Calculated outward shift of the neighbours and maximum shift of a host atom of point defects in crystals that contain nickel

I calculated the outward shift of the neighbours and maximum shift of a host atom of 19 point defects in crystals that contain nickel with MACE-MPA-0, using MACE, and collected the results in the table below.

| crystal | crystal structure | defect | mean outward shift of neighbours (Å) | max. shift of a host atom (Å) |
|---|---|---|---|---|
| MnCoNi6 | P4/mmm | Co vacancy, cell of 31 atoms | -0.01 | 0.0 |
| CoNi | R-3m | Ni vacancy, cell of 31 atoms | -0.03 | 0.0 |
| MnNi3 | Cu3Au type | Mn vacancy, cell of 31 atoms | -0.04 | 0.0 |
| Al2Ni | P-3m1 | Al vacancy, cell of 26 atoms | -0.01 | 0.1 |
| ScNiSb | half-Heusler | Sb-on-Sc antisite, cell of 48 atoms | -0.05 | 0.1 |
| Al3NiPtRh | P4mm | Rh vacancy, cell of 23 atoms | -0.06 | 0.1 |
| Mg2GaNi3 | R-3m | Ga vacancy, cell of 23 atoms | -0.01 | 0.1 |
| HfTi3Ni4Si4 | P-43m | Ni-on-Si antisite (site 2 of 2), cell of 24 atoms | 0.08 | 0.1 |
| NiAu | R-3m | Au-on-Ni antisite, cell of 32 atoms | 0.07 | 0.1 |
| LiNi2P2 | I4/mmm | Ni vacancy, cell of 24 atoms | -0.06 | 0.1 |
| NiCuSi | half-Heusler | Cu-on-Ni antisite, cell of 24 atoms | 0.05 | 0.1 |
| LaNiBN | P4/nmm | B-on-Ni antisite, cell of 32 atoms | -0.10 | 0.1 |
| GaNi6Sn | P-6m2 | Ni vacancy (site 2 of 2), cell of 23 atoms | -0.02 | 0.1 |
| Ni3Pd2PtSi3 | Amm2 | Pd vacancy, cell of 35 atoms | -0.03 | 0.1 |
| TiNiGe | Pnma | Ti-on-Ge antisite, cell of 24 atoms | 0.04 | 0.1 |
| SrNi2Ge | P6_3/mmc | Ni vacancy, cell of 31 atoms | -0.01 | 0.2 |
| Ni3PtSi4 | Pm | Si-on-Ni antisite (site 3 of 3), cell of 32 atoms | 0.05 | 0.2 |
| GeNi2O4 | spinel | O vacancy, cell of 27 atoms | -0.19 | 0.2 |
| Cs2MnNiI6 | P-3m1 | I vacancy, cell of 29 atoms | 0.36 | 0.6 |

Knowing the outward shift of the neighbours of a crystal in this table tells little about its maximum shift of a host atom. Averaged over the 3 crystals that contain manganese, the outward shift of the neighbours is 0.10 Å. For the rest it is -0.02 Å.